Formation energy and lattice parameter a of crystals of space group P-42m that contain oxygen

This entry collects formation energy and lattice parameter a for 11 crystals of space group P-42m that contain oxygen. None of the values is measured: I calculated all of them in SevenNet with SevenNet-0.

<table>
<tr><th>crystal</th><th>formation energy (eV/atom)</th><th>a (Å)</th></tr>
<tr><td>CaMgZn2O4</td><td>-2.0615</td><td>4.854</td></tr>
<tr><td>ZrHf2GeO8</td><td>-3.0454</td><td>5.074</td></tr>
<tr><td>ZrHf2TiO8</td><td>-3.3770</td><td>5.076</td></tr>
<tr><td>ZrHf2NbO8</td><td>-3.1625</td><td>5.089</td></tr>
<tr><td>ZrHf3O8</td><td>-3.4855</td><td>5.099</td></tr>
<tr><td>HfSn3O8</td><td>-2.0368</td><td>5.103</td></tr>
<tr><td>ZrHf2SnO8</td><td>-2.9916</td><td>5.118</td></tr>
<tr><td>Zr3HfO8</td><td>-3.3853</td><td>5.135</td></tr>
<tr><td>Zr2HfSnO8</td><td>-2.9421</td><td>5.206</td></tr>
<tr><td>NaCa2LaTi4O12</td><td>-3.1164</td><td>5.443</td></tr>
<tr><td>NaLaTi4Pb2O12</td><td>-2.6980</td><td>5.539</td></tr>
</table>

Knowing the lattice parameter a of a crystal in this table tells little about its formation energy.